## Table of lattice parameter c and band gap for crystals with the wurtzite structure

For 11 crystals with the wurtzite structure, the lattice parameter c and band gap were calculated with PW91. The program used was GPAW. The table below shows the results. The mean atomic mass in the table is not a result of the calculations. It follows directly from the chemical formula.

| crystal | mean atomic mass (u) | c (Å) | band gap (eV) |
|---|---|---|---|
| MgS | 28.2 | 6.4810 | 3.4 |
| MgTe | 76.0 | 7.4841 | 2.4 |
| AlP | 29.0 | 6.3815 | 2.0 |
| ZnSe | 72.2 | 6.6364 | 1.2 |
| ZnTe | 96.5 | 7.1521 | 1.1 |
| CdS | 72.2 | 6.8098 | 1.1 |
| CdTe | 120.0 | 7.6333 | 0.6 |
| CdSe | 95.7 | 7.1335 | 0.5 |
| HgS | 116.3 | 6.9277 | 0.0 |
| GeSn | 95.7 | 7.1915 | 0.0 |
| PtSi | 111.6 | 6.8828 | 0.0 |

As a rule of thumb for this table, the larger the band gap, the lower the mean atomic mass. Not every pair of crystals follows it. The tendency does not hold for CdTe and GeSn. For CdTe, the band gap is 0.6 eV and the mean atomic mass is 120.0 u. For GeSn, they are 0.0 eV and 95.7 u. So CdTe has the larger band gap but the higher mean atomic mass. The series CdS 1.1 eV, CdSe 0.5 eV, CdTe 0.6 eV differs in one element only, which moves down a group of the periodic table. Along the series the band gap goes up at some steps and down at others.

With PW91, calculated band gaps usually come out smaller than the measured values.